Values of longitudinal speed of sound, shear modulus and bulk modulus in crystals of four elements

This entry gives the calculated longitudinal speed of sound, shear modulus and bulk modulus for 15 crystals of four elements, obtained with AM05 in SIESTA.

| crystal | structure | longitudinal speed of sound (km/s) | shear modulus (GPa) | bulk modulus (GPa) |
|---|---|---|---|---|
| Sr2TiSnO6 | Fm-3m | 7.3 | 103.79 | 166.9 |
| Ba2ZrHfO6 | P4/mmm | 6.4 | 102.65 | 159.4 |
| Ba2ZrSnO6 | P4/mmm | 6.4 | 95.77 | 145.8 |
| Li2TaNbO6 | R3 | 6.0 | 75.90 | 112.5 |
| Sc2GaInO6 | R-3 | 6.7 | 65.40 | 138.2 |
| ZnCdSn2O6 | R3 | 5.4 | 44.86 | 139.2 |
| Mg2SiSnO6 | Cm | 5.8 | 41.27 | 82.2 |
| Mg3PbSe2S2 | Cmmm | 4.8 | 36.21 | 61.1 |
| Mg2ZnCdO4 | Pm | 6.0 | 34.62 | 119.2 |
| ScIn2Cu3O6 | C2/m | 5.5 | 33.42 | 128.2 |
| Zn2CdHgS4 | Cm | 4.2 | 21.96 | 64.2 |
| KLaBrN | R3m | 4.0 | 21.43 | 43.4 |
| Mg3HgSe2S2 | Cmm2 | 4.2 | 14.62 | 52.0 |
| KGeI2Br | P4/mmm | 3.1 | 11.81 | 21.6 |
| NaLiHgTe2 | P-4m2 | 3.0 | 10.68 | 33.4 |

The longitudinal speed of sound ranges from 3.0 km/s for NaLiHgTe2 to 7.3 km/s for Sr2TiSnO6. The table shows a tendency for the shear modulus to be higher when the longitudinal speed of sound is higher. Mg2ZnCdO4 runs against this trend. Its longitudinal speed of sound is higher than that of ZnCdSn2O6 (6.0 km/s against 5.4 km/s), yet its shear modulus is lower (34.62 GPa against 44.86 GPa). ScIn2Cu3O6 and Mg3PbSe2S2 also break the tendency. The longitudinal speed of sound of ScIn2Cu3O6 is higher (5.5 km/s against 4.8 km/s), but its shear modulus is lower, at 33.42 GPa against 36.21 GPa. The mean longitudinal speed of sound is 6.2 km/s for the 9 crystals that contain oxygen and 3.9 km/s for all other entries.